**Maximum gap near the Fermi level, distance to the site's neighbours and substitution energy of zinc-doped crystals**

Calculations with PBE in VASP were performed for 7 zinc-doped crystals, and the resulting maximum gap near the Fermi level, distance to the site's neighbours and substitution energy are collected in the table below.

| crystal | crystal structure | defect | max. gap near the Fermi level (eV) | mean distance to neighbours (Å) | substitution energy (eV) |
|---|---|---|---|---|---|
| Al3SbAs2 | Imm2 | Zn-doped, cell of 30 atoms | 1.09 | 2.53 | 0.83 |
| Ga2CdO4 | spinel | Zn-doped, cell of 28 atoms | 1.15 | 2.12 | 2.70 |
| ScAlIn2O6 | R3 | Zn-doped, cell of 40 atoms | 2.20 | 2.10 | 5.84 |
| MgSiN2 | Pna2_1 | Zn-doped, cell of 32 atoms | 3.80 | 2.09 | 1.58 |
| ScAlGa2O6 | R3 | Zn-doped, cell of 40 atoms | 3.41 | 2.09 | 2.90 |
| Mg2Al3GaO8 | C2/m | Zn-doped, cell of 28 atoms | 3.02 | 2.09 | 3.08 |
| Al2O3 | R-3c | Zn-doped, cell of 40 atoms | 5.25 | 2.06 | 6.10 |

For most entries, a larger distance to the site's neighbours is accompanied by a smaller maximum gap near the Fermi level. Zn-doped Al2O3 is found to have the largest maximum gap near the Fermi level in the table (5.25 eV), while Zn-doped Al3SbAs2 has the smallest (1.09 eV).